**Tabulated density and longitudinal speed of sound for crystals of space group Cm that contain phosphorus**

Each of the 16 crystals of space group Cm that contain phosphorus in the table has been treated with SevenNet-0 in SevenNet 0.13.0, and the density and longitudinal speed of sound given there are the results of these calculations. Whether every crystal listed here can actually be made is not something such calculations reveal, and some are known only on paper.

| crystal | density (g/cm³) | longitudinal speed of sound (km/s) |
|---|---|---|
| Al8SbP7 | 2.7 | 6.87 |
| Al3InBP5 | 3.1 | 6.60 |
| Al5Ga3SbP7 | 3.3 | 6.01 |
| Al4As3P | 3.3 | 6.15 |
| Al3SbAsP | 3.5 | 5.51 |
| Al2In2BP5 | 3.6 | 5.78 |
| AlGa7SbP7 | 4.1 | 5.18 |
| AsP2N5 | 4.2 | 7.10 |
| Al2In3As2P3 | 4.3 | 4.78 |
| In6Sb2AsP3 | 5.0 | 3.46 |
| Ga3InSb2AsP | 5.1 | 3.68 |
| In3SbAsP | 5.2 | 3.46 |
| Ga4InSb4P | 5.2 | 3.55 |
| GaIn5As5P | 5.2 | 3.74 |
| In6As5P | 5.2 | 3.59 |
| TaWMo2P4 | 9.5 | 5.62 |

The crystals Al3SbAsP and TaWMo2P4 have nearly the same longitudinal speed of sound (5.51 km/s and 5.62 km/s), yet they differ clearly in density, with 3.5 g/cm³ and 9.5 g/cm³. Where the longitudinal speed of sound is higher, the density is usually lower. Counter to this trend, the longitudinal speed of sound of TaWMo2P4 (5.62 km/s) is higher than that of In6Sb2AsP3 (3.46 km/s), and yet the density of TaWMo2P4 (9.5 g/cm³) is higher than that of In6Sb2AsP3 (5.0 g/cm³). Averaged over the 9 crystals that contain indium, the longitudinal speed of sound is 4.29 km/s, whereas the others average 6.06 km/s.